Crystals of space group R32: density and minimum optical phonon frequency

For 15 crystals of space group R32 we have calculated the density and minimum optical phonon frequency with PET-OMat-S, using UPET 0.3.1, and the results are collected in the following table.

```
crystal	density (g/cm³)	min. optical phonon at Γ (cm⁻¹)
LiNb2AgO6	5.5	-192.2
Mg3V2As3	4.7	-54.3
SrHfFe2O6	6.6	-229.1
AlFeO3	4.5	194.1
Zr3Nb2Al	6.6	15.4
V2Al3As3	5.3	57.1
AlAu5	16.0	16.8
Nb3W5	14.4	98.4
Ba6Pd5O15	6.4	-126.8
V2In3As3	6.9	-39.3
V2Ga3As3	6.6	53.8
SrTiIn2O6	5.5	-298.4
Zr3Ti2Al	5.4	85.7
CrFeO3	5.0	181.5
Mn3Fe8Co	9.0	144.6
```

The minimum optical phonon frequency ranges from -298.4 cm⁻¹ for SrTiIn2O6 up to 194.1 cm⁻¹ for AlFeO3. In this table, the density and the minimum optical phonon frequency show no clear relation to each other. Although the density of LiNb2AgO6, 5.5 g/cm³, is close to that of Zr3Ti2Al, 5.4 g/cm³, the minimum optical phonon frequency of the two is clearly different: -192.2 cm⁻¹ against 85.7 cm⁻¹. Along V2Al3As3 57.1 cm⁻¹, V2Ga3As3 53.8 cm⁻¹, V2In3As3 -39.3 cm⁻¹, where only one element changes and it descends its group, the minimum optical phonon frequency decreases at every step. When we look at the phonon frequencies listed in the table, any negative value stands for an imaginary frequency, which means the crystal is not stable in the structure given here.